For 7 crystals that contain zinc, the formation energy, density of states near the Fermi level and volume per atom were calculated in CP2K at the PBE+D3(BJ) level and are listed in the table. Only the mean atomic mass is not a calculated value. It is derived from the formula.

```
crystal       structure  formation energy (eV/atom)  mean atomic mass (u)  DOS within 0.2 eV of the Fermi level (states/eV per atom)  volume per atom (Å³)
ZnAgN          P6_3/mmc                        0.48                    62                                                       0.11                 13.46
Zn5AlAgSn           R3m                        0.11                    73                                                       0.32                 17.35
Zn3P2             Pn-3m                        0.03                    52                                                       0.12                 17.97
LaZn2Al2          P-3m1                       -0.07                    65                                                       0.74                 22.09
ZnInAs     half-Heusler                        0.15                    85                                                       0.32                 23.53
ZnSnAs2             R3m                       -0.09                    83                                                       0.07                 25.48
Sr2ZnBi2           Ibam                       -0.69                   132                                                       0.10                 33.41
```

The mean atomic mass mostly follows the volume per atom. A crystal whose volume per atom is larger usually also has a higher mean atomic mass. Zn3P2 and ZnAgN break the pattern. Zn3P2 has the larger volume per atom, 17.97 Å³ to 13.46 Å³, but its mean atomic mass is lower, 52 u to 62 u.